**Crystals of space group P3m1: minimum direct gaps**

Calculated with PBE in Quantum ESPRESSO, the minimum direct gaps of 11 crystals of space group P3m1 are collected in the table below. PBEsol was used beforehand to relax the crystal structures. Mean atomic masses in the table follow from the formulas and are not results of the calculations.

```
crystal     minimum direct gap (eV)  mean atomic mass (u)
Cd3HgTe4                       0.16                131.03
Al2InSb3                       0.68                 89.01
Zn2Cd2SeS3                     0.77                 66.34
Al2InAs3                       0.84                 65.59
Sc2Ga3BiN6                     1.64                 49.34
Al2GaIn3N6                     0.45                 46.02
Al2InP3                        1.93                 43.62
AlGa5N6                        2.20                 38.30
Al2InN3                        1.17                 35.13
Ga2B2PN3                       0.88                 29.26
Sc2GaBN4                       2.52                 28.31
```

Minimum direct gap ranges from 0.16 eV for Cd3HgTe4 to 2.52 eV for Sc2GaBN4. The table shows a tendency for a higher mean atomic mass to go along with a smaller minimum direct gap.

Al2InP3 and Ga2B2PN3 go against this tendency. The mean atomic mass of Al2InP3 is higher (43.62 u against 29.26 u), but its minimum direct gap is larger (1.93 eV against 0.88 eV). Minimum direct gap follows no single direction along Al2InN3 1.17 eV, Al2InP3 1.93 eV, Al2InAs3 0.84 eV, Al2InSb3 0.68 eV, where one element moves down its group.